## Table of cadmium-doped crystals that contain selenium with distance to the site's neighbours and change in volume per atom

This table covers 15 cadmium-doped crystals that contain selenium. For each crystal it gives the distance to the site's neighbours and change in volume per atom. The values come from calculations with PET-OMat-S+D3(BJ) in UPET 0.3.1.

| crystal | crystal structure | defect | mean distance to neighbours (Å) | change in volume (%) |
|---|---|---|---|---|
| GaInTeSe | P-6m2 | Cd-doped, cell of 32 atoms | 2.7909 | −0.684 |
| In2TeSe | P6_3mc | Cd-doped, cell of 32 atoms | 2.7224 | −0.299 |
| Ga3InTeSe3 | P3m1 | Cd-doped, cell of 32 atoms | 2.7625 | −0.806 |
| Zn3SeS2 | P3m1 | Cd-doped, cell of 36 atoms | 2.5583 | 1.380 |
| In2SeS | P6_3mc | Cd-doped, cell of 32 atoms | 2.6738 | −0.307 |
| In4Se3S | P3m1 | Cd-doped, cell of 32 atoms | 2.6848 | −0.187 |
| BiSb3Te3Se3 | P1 | Cd-doped, cell of 30 atoms | 2.9931 | −1.263 |
| Ga3InSe3S | P3m1 | Cd-doped, +2% biaxial strain in the (0001) plane, cell of 32 atoms | 2.6233 | −0.607 |
| Ga2SeS | P3m1 | Cd-doped, cell of 32 atoms | 2.5373 | 0.673 |
| Zn2SeS | P-4m2 | Cd-doped, cell of 32 atoms | 2.5107 | 1.617 |
| Ga2In2Se3S | P3m1 | Cd-doped, cell of 32 atoms | 2.6162 | 0.876 |
| InSe | R3m | Cd-doped, cell of 28 atoms | 2.7042 | −0.192 |
| GaIn3Se2S2 | P3m1 | Cd-doped, −3% biaxial strain in the (0001) plane, cell of 32 atoms | 2.5895 | −0.792 |
| Ga2TeSe | P-6m2 | Cd-doped, cell of 32 atoms | 2.7269 | 0.663 |
| Ga4Se3S | P3m1 | Cd-doped, cell of 32 atoms | 2.5936 | 0.499 |

The distance to the site's neighbours ranges from 2.5107 Å for Cd-doped Zn2SeS to 2.9931 Å for Cd-doped BiSb3Te3Se3. As a rule, a larger change in volume per atom goes with a smaller distance to the site's neighbours in this table. An exception is Cd-doped Ga2TeSe. Its change in volume per atom of 0.663 % is larger than the −0.792 % of Cd-doped GaIn3Se2S2. Its distance to the site's neighbours of 2.7269 Å is larger than the 2.5895 Å of Cd-doped GaIn3Se2S2. Split the table into two groups. The 5 crystals that contain tellurium have a mean distance to the site's neighbours of 2.7992 Å. The rest have a mean of 2.6092 Å.